Calculated Debye temperature and lattice parameter a of crystals of space group P-43m that contain tellurium

The Debye temperature and lattice parameter a of 13 crystals of space group P-43m that contain tellurium were calculated with PBEsol in Quantum ESPRESSO and are listed below.

\begin{tabular}{lrr}
\hline
crystal & elastic Debye temperature (K) & a (Å) \\
\hline
Hg3PbTe4 & 76.00 & 6.70 \\
Cd3PbTe4 & 89.85 & 6.68 \\
Mg3HgTe4 & 163.41 & 6.46 \\
Hg4Te3Se & 133.29 & 6.43 \\
Cd4Te3Se & 164.09 & 6.40 \\
ZnCd3Te4 & 173.13 & 6.39 \\
Hg4TeSe3 & 139.79 & 6.24 \\
Cd4TeSe3 & 174.67 & 6.19 \\
MgZn3Te4 & 209.45 & 6.16 \\
Hg4TeS3 & 145.85 & 6.05 \\
NbCu3Te4 & 212.34 & 5.87 \\
Be3CdTe4 & 260.22 & 5.84 \\
Zn4TeSe3 & 258.00 & 5.74 \\
\hline
\end{tabular}

Range of the Debye temperature: from 76.00 K for Hg3PbTe4 to 260.22 K for Be3CdTe4. Lattice parameter a and Debye temperature mostly run opposite: a larger lattice parameter a usually means a lower Debye temperature. Counterexample: ZnCd3Te4 and Hg4TeS3. Lattice parameter a: 6.39 Å and 6.05 Å. Debye temperature: 173.13 K and 145.85 K. So ZnCd3Te4 has the larger lattice parameter a and yet the higher Debye temperature. A further counterexample is Mg3HgTe4 compared with Hg4TeSe3. Its lattice parameter a is larger (6.46 Å against 6.24 Å), and its Debye temperature is nevertheless higher (163.41 K against 139.79 K).